**Table of formation energy, shear modulus and Poisson's ratio for crystals of four elements**

optB88-vdW calculations in CP2K supplied the formation energy, shear modulus and Poisson's ratio of the 9 crystals of four elements in the following table.

| crystal | structure | formation energy (eV/atom) | shear modulus (GPa) | Poisson's ratio |
|---|---|---|---|---|
| ReWSe2S2 | P-6m2 | −0.537 | 31 | 0.2426 |
| GeSn2Te2Se | P-3m1 | −0.293 | 30 | 0.2187 |
| CsSnICl2 | P4/mmm | −1.520 | 9 | 0.3153 |
| SnPbTeS | P4/mmm | −0.420 | 26 | 0.2471 |
| NbWTe2Se2 | P3m1 | −0.414 | 21 | 0.2794 |
| Cd4TeSeS2 | P4mm | −0.547 | 18 | 0.3199 |
| WMoTe2Se2 | P-6m2 | −0.333 | 28 | 0.2286 |
| Ca6BiSbN2 | Fm-3m | −1.237 | 49 | 0.1683 |
| WMoSe2S2 | P3m1 | −0.840 | 35 | 0.2349 |

Cd4TeSeS2 shows the highest Poisson's ratio in the table (0.3199), Ca6BiSbN2 the lowest (0.1683). Sorting the table by Poisson's ratio shows the shear modulus decreasing for the most part. An exception is ReWSe2S2: its Poisson's ratio is higher than that of WMoTe2Se2 (0.2426 against 0.2286), yet its shear modulus is higher (31 GPa against 28 GPa).